Calculated substitution energy and distance to the site's neighbours of gallium-doped crystals

For a first look at gallium-doped crystals, the table shows the substitution energy and distance to the site's neighbours of 16 of them, as calculated with SevenNet-l3i5 in SevenNet 0.13.0.

| crystal | crystal structure | defect | substitution energy (eV) | mean distance to neighbours (Å) |
|---|---|---|---|---|
| AlN | wurtzite | Ga-doped, cell of 48 atoms | 1.95 | 1.9585 |
| Si5Ge3 | R3m | Ga-doped, cell of 32 atoms | 0.13 | 2.4381 |
| SiGe11 | P3m1 | Ga-doped, cell of 48 atoms | 0.09 | 2.4968 |
| CdCu2SiS4 | Pmn2_1 | Ga-doped, cell of 32 atoms | 0.20 | 2.2967 |
| TiCoSi | P-62m | Ga-doped, cell of 27 atoms | 1.21 | 2.5423 |
| LiPd7 | Fm-3m | Ga-doped, cell of 32 atoms | -0.81 | 2.7557 |
| CdCu2SnSe4 | I-42m | Ga-doped, cell of 32 atoms | -0.44 | 2.4748 |
| ZnCd3Te4 | P-43m | Ga-doped, cell of 32 atoms | 0.27 | 2.7139 |
| Al10WMo | P312 | Ga-doped, cell of 36 atoms | 0.36 | 2.8090 |
| Zn3Al2S6 | R3 | Ga-doped, cell of 33 atoms | 0.59 | 2.3366 |
| YAl3 | P6_3/mmc | Ga-doped, cell of 24 atoms | -0.36 | 3.0396 |
| ZnCdSe2 | R3m | Ga-doped, cell of 28 atoms | -0.16 | 2.4697 |
| MgZnO2 | Cm | Ga-doped, −1.5% biaxial strain in the (10-10) plane, cell of 36 atoms | -0.46 | 1.8880 |
| SrSi2 | P4_332 | Ga-doped, cell of 24 atoms | -0.22 | 2.4855 |
| Al3InN4 | P-43m | Ga-doped, cell of 32 atoms | -1.57 | 1.9729 |
| Si | I4_1/amd | Ga-doped, cell of 32 atoms | 0.10 | 2.6374 |

If you compare the distance to the site's neighbours with the substitution energy, no clear pattern shows up in this table. The distance to the site's neighbours is almost equal for Ga-doped AlN (1.9585 Å) and Ga-doped Al3InN4 (1.9729 Å). Their substitution energy, however, differs clearly, with 1.95 eV for Ga-doped AlN and -1.57 eV for Ga-doped Al3InN4.